## Results for crystals of space group P6/mmm: mean nearest-neighbour distance and density

We calculated mean nearest-neighbour distance and density for 11 crystals of space group P6/mmm. The runs used PBE in VASP. Results are in the table. Mean atomic mass comes from the chemical formula, not from the calculations.

```
crystal	mean nearest-neighbour distance (Å)	mean atomic mass (u)	density (g/cm³)
SrGa2	2.8395	76	4.8
EuGe2	2.8005	99	7.0
YCo3B2	2.2203	48	7.3
YMn6Ge6	2.5483	66	7.5
AgSn2	3.0623	115	7.7
BaAg5	2.9612	113	8.0
YMn6Sn6	2.7688	87	8.1
LaRu3B2	2.3521	77	9.4
LaRu3C2	2.2942	78	9.9
Hg2Bi	3.1867	203	12.1
TaC2	2.0517	68	12.3
```

The mean nearest-neighbour distance of Hg2Bi is the largest in the set (3.1867 Å). The mean nearest-neighbour distance of TaC2 is the smallest (2.0517 Å). Sorting by mean nearest-neighbour distance roughly sorts by mean atomic mass too. A larger mean nearest-neighbour distance mostly means a higher mean atomic mass. Compare SrGa2 and YMn6Sn6. Mean nearest-neighbour distance: 2.8395 Å and 2.7688 Å. Mean atomic mass: 76 u and 87 u. So SrGa2 has the larger mean nearest-neighbour distance but the lower mean atomic mass.